Computed outward shift of the neighbours and maximum shift of a host atom for nitrogen vacancies in crystals that contain nitrogen

Here are the outward shift of the neighbours and maximum shift of a host atom of 8 nitrogen vacancies in crystals that contain nitrogen, as obtained from PBE calculations with VASP 6.6.1.

| crystal | crystal structure | defect | mean outward shift of neighbours (Å) | max. shift of a host atom (Å) |
|---|---|---|---|---|
| SiGe3Sn2N8 | Pm | N vacancy (site 7 of 8), cell of 27 atoms | −0.11 | 0.16 |
| Ge3N4 | P31c | N vacancy (site 4 of 4), cell of 27 atoms | −0.08 | 0.08 |
| Si2GeN4 | Pm | N vacancy (site 3 of 8), cell of 27 atoms | −0.07 | 0.16 |
| AlGa3In4N8 | P-4 | N vacancy (next to 1 Ga and 3 In), cell of 31 atoms | −0.03 | 0.22 |
| Al4GaInN6 | P3m1 | N vacancy (site 1 of 6), cell of 35 atoms | −0.02 | 0.36 |
| TaN | WC type | N vacancy, cell of 35 atoms | 0.01 | 0.01 |
| TaNbN2 | Pmm2 | N vacancy (next to 2 Nb and 4 Ta), cell of 31 atoms | 0.01 | 0.01 |
| Si2GeSn3N8 | Pm | N vacancy (site 7 of 8), cell of 27 atoms | 0.82 | 0.82 |

There is no clear trend between the outward shift of the neighbours and the maximum shift of a host atom here. The extremes of the outward shift of the neighbours are the N vacancy in Si2GeSn3N8 at 0.82 Å and the N vacancy in SiGe3Sn2N8 at −0.11 Å.